## The gap between filled and empty levels, outward shift of the neighbours and maximum atomic spin moment of nitrogen vacancies in crystals that contain nitrogen

For 9 nitrogen vacancies in crystals that contain nitrogen, the gap between filled and empty levels, outward shift of the neighbours and maximum atomic spin moment were calculated with PBEsol using VASP, and the results are given in the following table.

```json
[
  {"crystal": "Na2LiN3O6", "crystal structure": "Imm2", "defect": "N vacancy (2-fold site), cell of 23 atoms", "gap between filled and empty levels (eV)": 0.34, "mean outward shift of neighbours (Å)": -0.46, "max. spin moment of an atom (μB)": 0.41},
  {"crystal": "Si3N4", "crystal structure": "P6_3/m", "defect": "N vacancy (site 1 of 2), cell of 27 atoms", "gap between filled and empty levels (eV)": 0.00, "mean outward shift of neighbours (Å)": -0.09, "max. spin moment of an atom (μB)": 0.10},
  {"crystal": "AlB5N6", "crystal structure": "R3", "defect": "N vacancy (site 1 of 4), cell of 47 atoms", "gap between filled and empty levels (eV)": 0.17, "mean outward shift of neighbours (Å)": 0.14, "max. spin moment of an atom (μB)": 0.32},
  {"crystal": "AlN", "crystal structure": "wurtzite", "defect": "N vacancy, cell of 35 atoms", "gap between filled and empty levels (eV)": 0.00, "mean outward shift of neighbours (Å)": -0.03, "max. spin moment of an atom (μB)": 0.04},
  {"crystal": "NaNO3", "crystal structure": "R-3c", "defect": "N vacancy, cell of 39 atoms", "gap between filled and empty levels (eV)": 1.11, "mean outward shift of neighbours (Å)": -0.36, "max. spin moment of an atom (μB)": 0.33},
  {"crystal": "Hf3Si3N8", "crystal structure": "R3", "defect": "N vacancy (next to 1 Si), cell of 27 atoms", "gap between filled and empty levels (eV)": 0.38, "mean outward shift of neighbours (Å)": -0.09, "max. spin moment of an atom (μB)": 0.23},
  {"crystal": "LiNO3", "crystal structure": "R-3c", "defect": "N vacancy, cell of 39 atoms", "gap between filled and empty levels (eV)": 1.06, "mean outward shift of neighbours (Å)": -0.36, "max. spin moment of an atom (μB)": 0.34},
  {"crystal": "ScAl5N6", "crystal structure": "Cm", "defect": "N vacancy (site 1 of 6), cell of 35 atoms", "gap between filled and empty levels (eV)": 0.00, "mean outward shift of neighbours (Å)": -0.03, "max. spin moment of an atom (μB)": 0.22},
  {"crystal": "AlInBN3", "crystal structure": "Cm", "defect": "N vacancy (site 5 of 6), cell of 35 atoms", "gap between filled and empty levels (eV)": 0.07, "mean outward shift of neighbours (Å)": 0.01, "max. spin moment of an atom (μB)": 0.10}
]
```

- Of the crystals in the table, the N vacancy in Na2LiN3O6 had the largest maximum atomic spin moment, at 0.41 μB, and the N vacancy in AlN the smallest, at 0.04 μB.
- Crystals with a larger gap between filled and empty levels tended to have a larger maximum atomic spin moment as well.
- One exception was the N vacancy in NaNO3, whose gap between filled and empty levels of 1.11 eV was larger than the 0.34 eV of the N vacancy in Na2LiN3O6, while its maximum atomic spin moment, 0.33 μB, was smaller than that of the N vacancy in Na2LiN3O6, 0.41 μB.